Young's modulus, birefringence, refractive index and density of crystals that contain barium

The table lists the Young's modulus, birefringence, refractive index and density of 10 crystals that contain barium, calculated with PBEsol in the unnamed code.

| crystal | structure | Young's modulus (GPa) | birefringence, extraordinary less ordinary index | long-wavelength refractive index | density (g/cm³) |
|---|---|---|---|---|---|
| BaF2 | P-62m | 70.4 | -0.01 | 1.627 | 5.6 |
| Ba4I2BrClF4 | I4mm | 39.2 | -0.04 | 1.864 | 5.2 |
| Ba5Br8Cl2 | P4/n | 29.4 | -0.04 | 1.879 | 4.6 |
| BaWO4 | I4_1/a | 67.1 | 0.00 | 1.884 | 6.5 |
| Ba2CdSe2F2 | P-4m2 | 63.8 | -0.22 | 2.246 | 5.7 |
| Ba3Zr2PbO9 | P-3m1 | 212.6 | 0.00 | 2.256 | 7.0 |
| Ba4PbO5 | I4/m | 98.3 | 0.15 | 2.300 | 7.0 |
| BaZr2PbO6 | Fm-3m | 228.6 | 0.00 | 2.440 | 7.2 |
| BaTiO3 | R3m | 154.4 | -0.09 | 2.451 | 6.1 |
| BaTiO3 | cubic perovskite | 287.9 | 0.00 | 2.594 | 6.2 |

- A higher Young's modulus tends to go with a higher refractive index.
- One exception is BaF2. Its Young's modulus is higher than that of Ba5Br8Cl2, 70.4 GPa against 29.4 GPa, but its refractive index is lower, 1.627 against 1.879.
- BaTiO3 (cubic perovskite) has the highest Young's modulus, 287.9 GPa, and Ba5Br8Cl2 the lowest, 29.4 GPa.
- The 6 crystals that contain oxygen have a mean Young's modulus of 174.8 GPa, the others one of 50.7 GPa.